Below are work function and density of states near the Fermi level for 16 films that contain germanium. Every value comes from PBEsol calculations done in VASP 6.6.1.

| crystal | crystal structure | film | work function (eV) | DOS within 0.2 eV of the Fermi level (states/eV per atom) |
|---|---|---|---|---|
| CoNiSi2Ge2(11-20) | R3m | 5.8 Å | 4.818 | 0.7 |
| Fe3Ge(0001) | P6_3/mmc | 6.2 Å | 4.797 | 0.9 |
| Ge3C(10-10) | P6_3mc | 15.6 Å | 4.740 | 0.2 |
| CoGe(110) | CsCl type | 12.2 Å | 4.702 | 0.6 |
| NiPdGe(100) | P4/nmm | 5.4 Å | 4.693 | 0.5 |
| TiVNiGe(100) | Pmn2_1 | 4.2 Å | 4.634 | 1.2 |
| Ta2W5Si5Ge3(100) | – | 8 Å, Ta at the surface | 4.437 | 0.7 |
| CoNiSiGe(010) | Pmc2_1 | 17.4 Å | 4.428 | 0.4 |
| ThCuAgGe2(100) | – | 8 Å, Ag at the surface | 4.386 | 0.6 |
| CdCuGe(010) | Ima2 | 6.3 Å | 4.322 | 0.4 |
| ZrGe2(010) | Cmcm | 14.9 Å | 4.256 | 0.3 |
| TiGe2(100) | Fddd | 3.8 Å | 4.072 | 0.7 |
| SrPtGe3(100) | I4mm | 4.5 Å | 4.048 | 0.7 |
| LaPd2Ge2(100) | I4/mmm | 8.7 Å | 4.021 | 0.6 |
| W2Ge3O10(001) | – | 7 Å, W at the surface | 3.660 | 0.3 |
| ThGe2(001) | – | 10 Å, Th at the surface | 3.573 | 0.6 |

Across these crystals, work function and density of states near the Fermi level do not follow each other in any evident way. The largest work function in the table belongs to CoNiSi2Ge2(11-20) (4.818 eV), the smallest work function to ThGe2(001) (3.573 eV). Among the 4 crystals that contain nickel, the mean work function comes to 4.643 eV, while the others have a mean of 4.251 eV.